Crystals of space group I-4m2: lattice parameter a and Debye temperature

For 8 crystals of space group I-4m2, we calculated the lattice parameter a and Debye temperature with GFN1-xTB as implemented in tblite.

| crystal | a (Å) | elastic Debye temperature (K) |
|---|---|---|
| In5As2P3 | 4.252 | 221 |
| Ga5As4P | 4.065 | 290 |
| Al2InP3 | 4.049 | 369 |
| Al3Ga4As6P | 4.024 | 310 |
| Be4CdTe5 | 4.008 | 314 |
| Al2GaAs2P | 3.984 | 343 |
| Si4Ge2PbC3 | 3.583 | 467 |
| TiSi4C5 | 3.169 | 792 |

There is a tendency for the Debye temperature to be lower where the lattice parameter a is larger. The tendency does not hold for Al2InP3 and Be4CdTe5. Although Al2InP3 has a larger lattice parameter a, 4.049 Å compared with 4.008 Å, its Debye temperature of 369 K is higher than the 314 K of Be4CdTe5. The highest Debye temperature in the table belongs to TiSi4C5, at 792 K, and the lowest Debye temperature to In5As2P3, at 221 K.